**Crystals of space group R3m: volume per atom and density**

For 15 crystals of space group R3m, the volume per atom and density were calculated with PET-OMAD-S using UPET, and the results are collected in the following table. The mean atomic mass needs no calculation, since it is determined by the formula of each crystal.

\begin{tabular}{lrrr}
\hline
crystal & volume per atom (Å³) & mean atomic mass (u) & density (g/cm³) \\
\hline
Ga5SbAsP3 & 22.1 & 63.8 & 4.79 \\
SbP & 22.2 & 76.4 & 5.71 \\
ZnCd3Te3Se & 31.0 & 108.0 & 5.78 \\
Nb2Cd3SbP3 & 22.8 & 82.0 & 5.97 \\
Cu4TeSeS2 & 19.1 & 65.6 & 5.70 \\
LiCNO & 10.7 & 12.2 & 1.89 \\
HfVMoC2 & 11.8 & 69.9 & 9.85 \\
SrTiO3 & 11.8 & 36.7 & 5.17 \\
Al4Ga3As2P5 & 21.0 & 44.4 & 3.51 \\
MgZn4S5 & 19.9 & 44.6 & 3.73 \\
CdSnSe2 & 28.4 & 97.3 & 5.68 \\
Ti2Ta3Si2C3 & 12.8 & 73.1 & 9.47 \\
Al4GaSb5 & 29.0 & 78.6 & 4.50 \\
Zn2Cd2TeSe3 & 26.6 & 90.0 & 5.62 \\
AuSbTeSe & 24.2 & 131.3 & 9.00 \\
\hline
\end{tabular}

Crystals with a higher mean atomic mass tend to have a larger volume per atom as well, although the relation is not strict. Not every pair follows this rule. With 69.9 u against 44.4 u, HfVMoC2 has a higher mean atomic mass than Al4Ga3As2P5, but its volume per atom is smaller: 11.8 Å³ compared with 21.0 Å³. Of the crystals listed, 3 contain carbon. Their mean volume per atom is 11.8 Å³, while the mean for all others is 23.2 Å³. Among the crystals in the table, ZnCd3Te3Se has the largest volume per atom, at 31.0 Å³, and LiCNO the smallest, at 10.7 Å³.